## Maximum gap near the Fermi level and substitution energy of bromine-doped crystals

This table reports calculated maximum gap near the Fermi level and substitution energy for 7 bromine-doped crystals. The calculations were made with r2SCAN+D3(BJ) in VASP.

```
crystal       crystal structure                      defect  max. gap near the Fermi level (eV)  substitution energy (eV)
PtSn2S6                    C2/m  Br-doped, cell of 27 atoms                                1.27                       0.6
SnSeS                      P3m1  Br-doped, cell of 27 atoms                                1.25                       0.0
Bi2Sb2Te3Se3                R3m  Br-doped, cell of 40 atoms                                0.37                       0.0
Pt2Sn3S10                  C2/m  Br-doped, cell of 45 atoms                                1.43                       0.5
ZrTiSe2S2                  P3m1  Br-doped, cell of 24 atoms                                0.31                      -0.2
Sb2S3                      Pnma  Br-doped, cell of 40 atoms                                1.14                       0.3
Mo2TeSe3                  P-6m2  Br-doped, cell of 36 atoms                                0.57                       0.2
```

The table shows a general trend of higher substitution energies in crystals with larger maximum gaps near the Fermi level. Br-doped SnSeS does not fit this tendency: its maximum gap near the Fermi level is larger than that of Br-doped Mo2TeSe3 (1.25 eV against 0.57 eV), yet its substitution energy is lower (0.0 eV against 0.2 eV).